Listed here are the ionisation energy, electron affinity and minimum direct gap of 11 films with (110) faces, each value calculated with WC in Quantum ESPRESSO 7.5. Before the calculations, the crystal structures had been relaxed with r2SCAN.

| crystal | crystal structure | film | ionisation energy (eV) | electron affinity (eV) | minimum direct gap (eV) |
|---|---|---|---|---|---|
| GaInS3(110) | C2/m | 11.0 Å | 5.53 | 5.33 | 0.21 |
| TiCoSb(110) | half-Heusler | 12.5 Å | 4.38 | 4.13 | 0.26 |
| CdGeP2(110) | I-42d | 8.1 Å | 5.35 | 4.44 | 1.02 |
| CdSnP2(110) | I-42d | 8.3 Å | 5.25 | 4.35 | 1.09 |
| AlAs(110) | zinc blende | 12.0 Å | 5.32 | 4.34 | 1.52 |
| NaSbO2(110) | C2/c | 9.2 Å | 4.04 | 2.20 | 1.85 |
| BaO2(110) | I4/mmm | 16.0 Å | 3.18 | 1.03 | 2.15 |
| SiC(110) | zinc blende | 6.2 Å, H-capped | 5.13 | 2.76 | 2.37 |
| Ta2O5(110) | C2/c | 9.1 Å | 6.60 | 3.52 | 3.10 |
| Li2SiO3(110) | Cmc2_1 | 14.0 Å | 5.74 | 1.34 | 4.47 |
| Na3BrCl2(110) | I4/mmm | 11.4 Å | 6.51 | 1.83 | 4.73 |

As a rule, the electron affinity falls as the minimum direct gap rises in this table, though not in every case. The tendency does not hold for CdSnP2(110) and TiCoSb(110). The minimum direct gap of CdSnP2(110) is larger (1.09 eV against 0.26 eV), but its electron affinity (4.35 eV) is larger than that of TiCoSb(110) (4.13 eV). Of the crystals listed, GaInS3(110) has the largest electron affinity (5.33 eV) and BaO2(110) the smallest electron affinity (1.03 eV).